# Mean nearest-neighbour distance and band gap across crystals that contain aluminium

Logged here are 15 crystals that contain aluminium with their mean nearest-neighbour distance and band gap, computed at the r2SCAN+rVV10 level using VASP 6.6.1.

```
crystal         structure  mean nearest-neighbour distance (Å)  band gap (eV)
VAl3               I4/mmm                               2.6423            0.0
AlPSe4                I-4                               2.2499            1.5
Nb2Al3Ir         P6_3/mmc                               2.6165            0.0
Al3Ir                Pmm2                               2.6519            0.0
AlW3                 P2/m                               2.6697            0.0
AlBP2               P-6m2                               2.0941            1.1
Al2GaInAs2P2           Cm                               2.4249            1.3
Al2GaAs2P            P3m1                               2.4044            1.6
AlP           zinc blende                               2.3657            1.9
AlPb               P4/mmm                               3.2053            0.0
AlB2PN2                Cm                               1.5915            1.7
Al2B4PN5             P3m1                               1.7054            0.0
Al2GaSbAs2           P3m1                               2.4860            0.3
Al2Mo              I4/mmm                               2.6725            0.0
Al3InB2N6              Cm                               1.6603            1.4
```

Splitting the table, the 7 crystals that contain phosphorus average 1.3 eV in band gap, and the rest average 0.2 eV. Where the mean nearest-neighbour distance is larger, the band gap is mostly smaller, though not in every case. Compare Al2GaInAs2P2 and Al2B4PN5. Although Al2GaInAs2P2 has the larger mean nearest-neighbour distance (2.4249 Å, with 1.7054 Å for Al2B4PN5), its band gap is larger, at 1.3 eV against 0.0 eV.